Here we compare 11 arsenic-doped crystals. For each one the table gives the density of states near the Fermi level, change in volume per atom and substitution energy. The values come from PBEsol calculations in the unnamed plane-wave code.

| crystal | crystal structure | defect | DOS within 0.4 eV of the Fermi level (states/eV per atom) | change in volume (%) | substitution energy (eV) |
|---|---|---|---|---|---|
| Y5Si3 | P6_3/mcm | As-doped, cell of 32 atoms | 0.692 | -0.3 | -1.27 |
| Si3Ge2C | Cm | As-doped, cell of 36 atoms | 0.112 | 4.1 | -0.77 |
| LaSi | Pnma | As-doped, cell of 32 atoms | 0.800 | 0.2 | -0.70 |
| Ti2CuSb3 | P-4m2 | As-doped, cell of 24 atoms | 0.693 | -1.4 | -0.32 |
| Hf3Si2 | P4/mbm | As-doped, cell of 30 atoms | 0.642 | 0.3 | -0.24 |
| TiSiGe | F222 | As-doped, cell of 36 atoms | 0.345 | 0.4 | -0.07 |
| YSi2 | I4_1/amd | As-doped, cell of 30 atoms | 0.411 | 1.1 | 0.15 |
| Ni3IrSi4 | Pm | As-doped, cell of 32 atoms | 0.302 | 0.8 | 0.78 |
| ScPd6Sb | P4/mmm | As-doped, cell of 32 atoms | 0.458 | -0.8 | 0.93 |
| NiSi | P2_13 | As-doped, cell of 32 atoms | 0.363 | 1.5 | 1.25 |
| TaN | WC type | As-doped, cell of 36 atoms | 0.065 | 3.5 | 5.26 |

The table shows a trend. The change in volume per atom is usually smaller in crystals whose density of states near the Fermi level is higher. As-doped ScPd6Sb has a density of states near the Fermi level of 0.458 states/eV per atom and a change in volume per atom of -0.8 %. As-doped LaSi has a higher density of states near the Fermi level, 0.800 states/eV per atom. Its change in volume per atom, 0.2 %, is nonetheless larger. This pair goes against the trend. Another exception comes from As-doped YSi2 and As-doped TiSiGe. The density of states near the Fermi level of As-doped YSi2 is 0.411 states/eV per atom, and that of As-doped TiSiGe is 0.345 states/eV per atom. So As-doped YSi2 has the higher density of states near the Fermi level. Still, its change in volume per atom of 1.1 % is larger than the 0.4 % of As-doped TiSiGe. As-doped LaSi has the highest density of states near the Fermi level in the table, at 0.800 states/eV per atom. As-doped TaN has the lowest, at 0.065 states/eV per atom.